For 8 films with (10-11) faces, the minimum direct gap, surface energy, ionisation energy and mean nearest-neighbour distance given below were computed with the unnamed code at the HSE06 level.

| crystal | crystal structure | film | minimum direct gap (eV) | surface energy (J/m²) | ionisation energy (eV) | mean nearest-neighbour distance (Å) |
|---|---|---|---|---|---|---|
| Hf2CN4(10-11) | P-3m1 | 5.7 Å | 4.0 | 0.879 | 6.3 | 1.701 |
| TiZnO3(10-11) | R-3 | 16.7 Å | 4.7 | 1.115 | 7.7 | 1.873 |
| ZnGeO3(10-11) | R-3 | 4.1 Å | 4.1 | 0.822 | 7.4 | 1.876 |
| MgGeO3(10-11) | R-3 | 4.1 Å | 4.7 | 1.215 | 6.4 | 1.885 |
| SrTa2O6(10-11) | P-31m | 10.4 Å | 6.1 | 0.709 | 8.2 | 1.967 |
| MgZn2N2(10-11) | P-3m1 | 10.2 Å | 1.2 | 1.009 | 4.2 | 2.052 |
| CaSnO3(10-11) | R-3 | 13.6 Å | 3.8 | 1.360 | 6.1 | 2.068 |
| SrMg2As2(10-11) | P-3m1 | 6.8 Å | 2.2 | 0.515 | 4.2 | 2.725 |

For the crystals listed, the mean nearest-neighbour distance shows no evident dependence on the surface energy. The surface energy ranges from 0.515 J/m² for SrMg2As2(10-11) to 1.360 J/m² for CaSnO3(10-11). The mean surface energy is 1.044 J/m² for the 5 crystals that contain oxygen and 0.801 J/m² for all others.